Using VASP at the LAK level, we calculated the band gaps of 11 crystals that contain barium. The table summarizes the results. Before the calculations, each crystal structure was relaxed with PBEsol. Unlike the other columns, the mean atomic mass comes directly from the formula, not from the calculations.

| crystal | mean atomic mass (u) | band gap (eV) |
|---|---|---|
| BaPd2P2 (P4/mmm) | 82 | 0.000 |
| Ba2HfPbO6 (P4/mmm) | 76 | 0.933 |
| Ba2CeMoS6 (P4/mmm) | 70 | 0.000 |
| Ba2SnO4 (I4/mmm) | 65 | 3.835 |
| BaRu2PbO6 (I-42m) | 64 | 0.000 |
| BaCaHf2O6 (Pm) | 63 | 4.304 |
| Ba2TiPbO6 (P4/mmm) | 63 | 0.608 |
| BaFe2S4 (P6_322) | 54 | 1.566 |
| Ba3Ti2SnO9 (P4/mmm) | 51 | 2.373 |
| BaSrNiAsO6 (F-43m) | 45 | 0.000 |
| BaMoP2O8 (C2/m) | 35 | 0.000 |

The band gap and the mean atomic mass show no clear relation in this table.